Using UPET with PET-OMat-S, we computed the Poisson's ratio, longitudinal speed of sound and maximum zone-centre phonon frequency without LO shift of 11 crystals that contain palladium. The results are listed in the table. The mean atomic mass was not calculated in the runs. It was worked out from the chemical formula.

```json
[
  {"crystal": "Co2PdPt", "structure": "Pmmm", "Poisson's ratio": 0.2513, "mean atomic mass (u)": 105, "longitudinal speed of sound (km/s)": 4.531, "max. phonon at Γ, no LO shift (cm⁻¹)": 212.9},
  {"crystal": "Co5Pd", "structure": "Amm2", "Poisson's ratio": 0.2919, "mean atomic mass (u)": 67, "longitudinal speed of sound (km/s)": 5.482, "max. phonon at Γ, no LO shift (cm⁻¹)": 280.3},
  {"crystal": "FeNiPdPt", "structure": "P2/m", "Poisson's ratio": 0.3170, "mean atomic mass (u)": 104, "longitudinal speed of sound (km/s)": 5.272, "max. phonon at Γ, no LO shift (cm⁻¹)": 260.9},
  {"crystal": "TiPdGe", "structure": "half-Heusler", "Poisson's ratio": 0.3195, "mean atomic mass (u)": 76, "longitudinal speed of sound (km/s)": 5.414, "max. phonon at Γ, no LO shift (cm⁻¹)": 243.5},
  {"crystal": "CaPd2", "structure": "cubic Laves", "Poisson's ratio": 0.3252, "mean atomic mass (u)": 84, "longitudinal speed of sound (km/s)": 4.363, "max. phonon at Γ, no LO shift (cm⁻¹)": 238.2},
  {"crystal": "Fe2Ni2Pd5Si", "structure": "P4/mmm", "Poisson's ratio": 0.3393, "mean atomic mass (u)": 79, "longitudinal speed of sound (km/s)": 4.887, "max. phonon at Γ, no LO shift (cm⁻¹)": 316.6},
  {"crystal": "ZrPdSi2", "structure": "Pmc2_1", "Poisson's ratio": 0.3401, "mean atomic mass (u)": 63, "longitudinal speed of sound (km/s)": 5.490, "max. phonon at Γ, no LO shift (cm⁻¹)": 417.5},
  {"crystal": "Pd2SiGe", "structure": "Pmc2_1", "Poisson's ratio": 0.3464, "mean atomic mass (u)": 78, "longitudinal speed of sound (km/s)": 4.850, "max. phonon at Γ, no LO shift (cm⁻¹)": 326.4},
  {"crystal": "CoCuPdSn", "structure": "Pmm2", "Poisson's ratio": 0.3695, "mean atomic mass (u)": 87, "longitudinal speed of sound (km/s)": 4.192, "max. phonon at Γ, no LO shift (cm⁻¹)": 216.1},
  {"crystal": "LaMg2Pd9", "structure": "R-3m", "Poisson's ratio": 0.3869, "mean atomic mass (u)": 95, "longitudinal speed of sound (km/s)": 4.224, "max. phonon at Γ, no LO shift (cm⁻¹)": 286.4},
  {"crystal": "Cd7Pd3", "structure": "Im-3m", "Poisson's ratio": 0.4517, "mean atomic mass (u)": 111, "longitudinal speed of sound (km/s)": 2.871, "max. phonon at Γ, no LO shift (cm⁻¹)": 180.7}
]
```

- ZrPdSi2 had the highest maximum zone-centre phonon frequency without LO shift of all the crystals, 417.5 cm⁻¹, whereas the maximum zone-centre phonon frequency without LO shift of Cd7Pd3 was the lowest, 180.7 cm⁻¹.
- I found that a higher mean atomic mass usually went together with a lower maximum zone-centre phonon frequency without LO shift.
- The trend was broken by LaMg2Pd9 and TiPdGe: although the mean atomic mass of LaMg2Pd9 (95 u) was higher than that of TiPdGe (76 u), its maximum zone-centre phonon frequency without LO shift (286.4 cm⁻¹) was higher than that of TiPdGe (243.5 cm⁻¹).
- The 3 crystals that contain silicon had a mean maximum zone-centre phonon frequency without LO shift of 353.5 cm⁻¹, while the mean for the remaining crystals was 239.9 cm⁻¹.